### Crystals of three elements: computed mean nearest-neighbour distance, band gap and refractive index at 193 nm

We calculated the mean nearest-neighbour distance, band gap and refractive index at 193 nm of 13 crystals of three elements. The method was r2SCAN+D3(BJ), and the program was VASP. The results are in the table.

```
crystal,structure,mean nearest-neighbour distance (Å),band gap (eV),refractive index at 193 nm
Al7InP8,P-3m1,2.4970,0.00,1.308
Al7InAs8,P-3m1,2.6034,0.00,1.115
AgAuS2,C2/m,2.3896,0.00,1.938
Mg2ZnAs2,P3m1,2.5919,0.97,1.225
SiSbS3,R-3,2.2650,1.05,1.614
Hg4Se3S,Pm,2.4564,1.24,1.154
Hg4Se3S,Cm,2.4630,1.26,1.151
Hg4Se3S,P-1,2.4565,1.30,1.156
Hg4Se3S,Cc,2.4672,1.39,1.224
CdCN2,R-3m,1.5141,2.81,1.984
ScNbF8,Amm2,1.9532,4.64,2.256
NbInF8,Amm2,1.9746,4.74,2.154
NbAlF8,Amm2,1.7627,4.81,2.137
```

A higher refractive index at 193 nm generally went with a smaller mean nearest-neighbour distance. This was a tendency, not a strict rule. Al7InP8 went against this. Its refractive index at 193 nm was higher than that of Hg4Se3S (Pm) (1.308 against 1.154). Yet its mean nearest-neighbour distance was larger: 2.4970 Å against 2.4564 Å. The same happened with Mg2ZnAs2 and Hg4Se3S (Cm). Mg2ZnAs2 had a higher refractive index at 193 nm (1.225 for Mg2ZnAs2, 1.151 for Hg4Se3S (Cm)). But its mean nearest-neighbour distance was larger, at 2.5919 Å compared with 2.4630 Å. Among the crystals that contain fluorine, 3 in all, the refractive index at 193 nm averaged 2.182. The remaining crystals averaged 1.387.